Density of states near the Fermi level and work function of films with (11-20) faces: calculated values

For each of 9 films with (11-20) faces, the density of states near the Fermi level and work function were calculated with r2SCAN using VASP and are given in the table below. Structures: relaxed in advance with PBEsol, not with the method used for these values.

| crystal | crystal structure | film | DOS within 0.2 eV of the Fermi level (states/eV per atom) | work function (eV) |
|---|---|---|---|---|
| Zr(11-20) | hcp | 11.1 Å | 0.890 | 3.04 |
| HfTa(11-20) | R-3m | 6.1 Å | 1.152 | 3.28 |
| SrGaCu2(11-20) | R-3m | 6.3 Å | 0.631 | 3.49 |
| Ta2C(11-20) | CdI2 type | 7.7 Å | 0.567 | 3.56 |
| Li5In4(11-20) | P-3m1 | 7.1 Å | 0.352 | 3.99 |
| NbSiC2(11-20) | P6_3mc | 4.8 Å | 0.222 | 4.00 |
| CaSi2(11-20) | CdI2 type | 15.5 Å | 0.196 | 4.01 |
| Al6Ni(11-20) | R-3m | 4.2 Å | 0.587 | 4.36 |
| NiS(11-20) | R3m | 14.1 Å | 0.364 | 5.34 |

- The density of states near the Fermi level ranges from 0.196 states/eV per atom for CaSi2(11-20) to 1.152 states/eV per atom for HfTa(11-20).
- Most crystals with a higher density of states near the Fermi level show a smaller work function.
- Al6Ni(11-20) departs from the tendency relative to Li5In4(11-20): a higher density of states near the Fermi level (0.587 states/eV per atom against 0.352 states/eV per atom) with a larger work function (4.36 eV against 3.99 eV).